**Point defects in crystals that contain tantalum, outward shift of the neighbours and maximum shift of a host atom**

For 12 point defects in crystals that contain tantalum I ran MACE-MPA-0 calculations in MACE to get the outward shift of the neighbours and maximum shift of a host atom. The values are in the table.

| crystal | crystal structure | defect | mean outward shift of neighbours (Å) | max. shift of a host atom (Å) |
|---|---|---|---|---|
| YScTa2O8 | P2 | Ta vacancy (site 1 of 2), cell of 23 atoms | 0.40 | 0.96 |
| Lu2TaNbO8 | P2 | Lu vacancy (site 1 of 2), cell of 23 atoms | 0.27 | 0.84 |
| TaInO4 | P2/c | O vacancy (next to 1 Ta), cell of 23 atoms | 0.30 | 0.69 |
| TaCrO4 | Cmmm | Cr vacancy, −3% biaxial strain in the (001) plane, cell of 23 atoms | 0.18 | 0.33 |
| Ba2LaTaO6 | R-3 | O vacancy, cell of 39 atoms | 0.20 | 0.31 |
| Ta2CoO6 | P4_2/mnm | Co-on-Ta antisite, cell of 36 atoms | 0.02 | 0.15 |
| TiTaMo2Si8 | C222 | Mo vacancy, cell of 23 atoms | -0.04 | 0.12 |
| HfTaAlC | P-3m1 | Hf vacancy, cell of 31 atoms | 0.08 | 0.08 |
| ScTaZnRe | F-43m | Zn-on-Sc antisite, cell of 32 atoms | -0.04 | 0.07 |
| TaNi5 | F-43m | Ni vacancy (16-fold site), cell of 23 atoms | 0.01 | 0.04 |
| Ta3NbO10 | Pm | Nb-on-Ta antisite (site 3 of 3), cell of 28 atoms | 0.01 | 0.04 |
| TiTaNbC3 | P2/m | Nb-on-Ta antisite, cell of 24 atoms | 0.01 | 0.02 |

The Ta vacancy in YScTa2O8 has the largest maximum shift of a host atom in the table (0.96 Å), and the Nb-on-Ta antisite in TiTaNbC3 has the smallest maximum shift of a host atom (0.02 Å). Where the outward shift of the neighbours is larger, the maximum shift of a host atom is usually larger too. The rule is not strict. Compare the Ni vacancy in TaNi5 and the Mo vacancy in TiTaMo2Si8. The outward shift of the neighbours of the Ni vacancy in TaNi5 is larger (0.01 Å against -0.04 Å), and still its maximum shift of a host atom is smaller (0.04 Å against 0.12 Å). Mean maximum shift of a host atom: 0.47 Å over the 7 crystals that contain oxygen, 0.07 Å over all others.